## Calculated bulk modulus and lattice parameter a for crystals with the cubic perovskite structure

We used CP2K 2026.2 with LDA to calculate the bulk modulus and lattice parameter a of 12 crystals with the cubic perovskite structure, and the table summarizes what came out.

```
crystal  bulk modulus (GPa)  a (Å)
YAlO3                227.96  3.633
YTiO3                225.65  3.804
LaAlO3               218.28  3.745
PbTiO3               207.12  3.884
AlInO3               203.38  3.640
AlGaO3               189.39  3.594
TlBiO3               111.79  4.237
KBiO3                 94.08  4.202
RbBiO3                93.58  4.246
CsBiO3                92.97  4.334
CsCdCl3               41.36  5.155
RbCdBr3               33.04  5.402
```

Of all the crystals listed, RbCdBr3 has the largest lattice parameter a (5.402 Å) and AlGaO3 the smallest (3.594 Å). On the whole, crystals with a higher bulk modulus tend to have a smaller lattice parameter a, although the trend is not without exceptions. YTiO3 and AlGaO3 run against this tendency. Although the bulk modulus of YTiO3 is higher, 225.65 GPa as against 189.39 GPa, its lattice parameter a (3.804 Å) is larger than that of AlGaO3 (3.594 Å). The 4 crystals that contain aluminium have a mean lattice parameter a of 3.653 Å, compared with 4.408 Å for the others. Replacing one element by its heavier group neighbours raises the lattice parameter a at each step: KBiO3 4.202 Å, RbBiO3 4.246 Å, CsBiO3 4.334 Å.